**Drude plasma energy, product of resistivity and mean free path and density of states near the Fermi level of elemental crystals**

Below are Drude plasma energy, product of resistivity and mean free path and density of states near the Fermi level of 11 elemental crystals. They come from optB86b-vdW calculations run in VASP.

```json
[
  {"crystal": "Hf", "structure": "bcc", "Drude plasma energy (eV)": 6.616, "resistivity × mean free path (×10⁻¹⁶ Ω m²)": 5.322, "DOS within 0.2 eV of the Fermi level (states/eV per atom)": 1.804},
  {"crystal": "Ti", "structure": "fcc", "Drude plasma energy (eV)": 5.959, "resistivity × mean free path (×10⁻¹⁶ Ω m²)": 5.306, "DOS within 0.2 eV of the Fermi level (states/eV per atom)": 1.679},
  {"crystal": "Ba", "structure": "bcc", "Drude plasma energy (eV)": 3.074, "resistivity × mean free path (×10⁻¹⁶ Ω m²)": 22.436, "DOS within 0.2 eV of the Fermi level (states/eV per atom)": 1.239},
  {"crystal": "Hf", "structure": "hcp", "Drude plasma energy (eV)": 4.224, "resistivity × mean free path (×10⁻¹⁶ Ω m²)": 13.656, "DOS within 0.2 eV of the Fermi level (states/eV per atom)": 0.792},
  {"crystal": "Mo", "structure": "bcc", "Drude plasma energy (eV)": 8.748, "resistivity × mean free path (×10⁻¹⁶ Ω m²)": 5.907, "DOS within 0.2 eV of the Fermi level (states/eV per atom)": 0.631},
  {"crystal": "Os", "structure": "hcp", "Drude plasma energy (eV)": 8.454, "resistivity × mean free path (×10⁻¹⁶ Ω m²)": 5.519, "DOS within 0.2 eV of the Fermi level (states/eV per atom)": 0.612},
  {"crystal": "Pb", "structure": "bcc", "Drude plasma energy (eV)": 9.550, "resistivity × mean free path (×10⁻¹⁶ Ω m²)": 7.597, "DOS within 0.2 eV of the Fermi level (states/eV per atom)": 0.589},
  {"crystal": "Li", "structure": "fcc", "Drude plasma energy (eV)": 6.618, "resistivity × mean free path (×10⁻¹⁶ Ω m²)": 9.481, "DOS within 0.2 eV of the Fermi level (states/eV per atom)": 0.498},
  {"crystal": "Sn", "structure": "I4_1/amd", "Drude plasma energy (eV)": 8.949, "resistivity × mean free path (×10⁻¹⁶ Ω m²)": 8.447, "DOS within 0.2 eV of the Fermi level (states/eV per atom)": 0.485},
  {"crystal": "Cu", "structure": "fcc", "Drude plasma energy (eV)": 9.064, "resistivity × mean free path (×10⁻¹⁶ Ω m²)": 6.653, "DOS within 0.2 eV of the Fermi level (states/eV per atom)": 0.297},
  {"crystal": "Ag", "structure": "fcc", "Drude plasma energy (eV)": 9.165, "resistivity × mean free path (×10⁻¹⁶ Ω m²)": 8.440, "DOS within 0.2 eV of the Fermi level (states/eV per atom)": 0.266}
]
```

The density of states near the Fermi level ranges from 0.266 states/eV per atom for Ag to 1.804 states/eV per atom for Hf (bcc). Where the density of states near the Fermi level is higher, the Drude plasma energy is usually lower. One exception involves Hf (bcc) and Ba. Of the two, Hf (bcc) has the higher density of states near the Fermi level, 1.804 states/eV per atom to 1.239 states/eV per atom. Its Drude plasma energy, at 6.616 eV, is higher than the 3.074 eV of Ba. Mo likewise runs against the tendency when compared with Li. The density of states near the Fermi level of Mo is 0.631 states/eV per atom, which is higher than the 0.498 states/eV per atom of Li. Its Drude plasma energy, however, is 8.748 eV and thus higher than 6.618 eV.